## Crystals that contain scandium: band gap and formation energy

For 10 crystals that contain scandium, the table gives the band gap and formation energy as calculated with PBEsol. The calculations were run in Quantum ESPRESSO 7.5. The mean atomic mass needs no calculation of this kind, since it follows from the formula of each crystal. Keep in mind that PBEsol usually gives band gaps that are smaller than those found in measurements.

```
crystal,structure,mean atomic mass (u),band gap (eV),formation energy (eV/atom)
Sc4CoIr7,C2/m,132.02,0.000,-0.6927
YScAl2As4,R-3m,60.94,0.000,-0.7956
ScPd3,Cu3Au type,91.05,0.000,-0.8681
YSc3GaN5,R3m,36.35,0.285,-1.6200
Sc3InN4,Pmmm,38.21,0.483,-1.5086
Ba2SrSc2S6,I4mm,58.60,1.009,-2.0528
ScGa2InO6,Imm2,39.52,2.325,-2.2834
Ca2ScNbO6,Pmm2,31.40,2.461,-3.1109
ScIn3Si4O14,C2,32.99,3.196,-2.5742
YScTaNbO8,P2,44.64,3.717,-3.2473
```

Crystals with a larger band gap mostly have a lower formation energy. Compare Sc3InN4 and YSc3GaN5: the band gap is larger for Sc3InN4 (0.483 eV, against 0.285 eV), but the formation energy is higher (-1.5086 eV/atom, against -1.6200 eV/atom). The formation energy ranges from -3.2473 eV/atom for YScTaNbO8 to -0.6927 eV/atom for Sc4CoIr7. On average, the formation energy is -2.8039 eV/atom for the 4 crystals that contain oxygen and -1.2563 eV/atom for the remaining ones.